### Results for crystals of 5 elements: formation energy, band gap and volume per atom

We ran r2SCAN calculations in VASP 6.6.1 for 13 crystals of 5 elements, and the table gives their formation energy, band gap and volume per atom.

```
crystal	structure	formation energy (eV/atom)	band gap (eV)	volume per atom (Å³)
Ba4ZrHf2TiO12	P4/mmm	-3.6493	2.826	14.1
AlGaIn3AsP4	Cm	-0.4514	1.335	23.9
Zn2Cd2TeSe2S	P2	-0.7219	1.098	26.2
CdCu2SnTeSe3	Amm2	-0.3924	0.000	26.0
Zn2Cu2SiSn3P8	C2	-0.1633	0.000	20.8
Cu2HgGeTe3S	Cm	-0.1895	0.000	26.3
Ba2SrCaZr4O12	I4/mmm	-3.5891	3.792	14.5
ZrHfSiGeO8	P2	-3.1477	4.745	10.1
NaLiLa2Hf4O12	P1	-3.6289	4.316	13.0
BaHfSnPbO6	P4/mmm	-2.6691	2.784	14.0
NaLiSc2Hf4O12	Pm	-3.5904	4.617	11.7
ZnCuAgSnTe4	Ama2	-0.2411	0.000	30.4
Ti2WMoCN	Pmm2	-0.6539	0.000	12.6
```

For the 6 crystals that contain oxygen, the mean band gap is 3.847 eV. For all other crystals it is 0.348 eV. The band gap and the formation energy tend to move in opposite directions: a larger band gap usually comes with a lower formation energy. The tendency does not hold for ZrHfSiGeO8 and Ba4ZrHf2TiO12. The band gap of ZrHfSiGeO8 is larger, at 4.745 eV against 2.826 eV, but its formation energy is higher: −3.1477 eV/atom against −3.6493 eV/atom.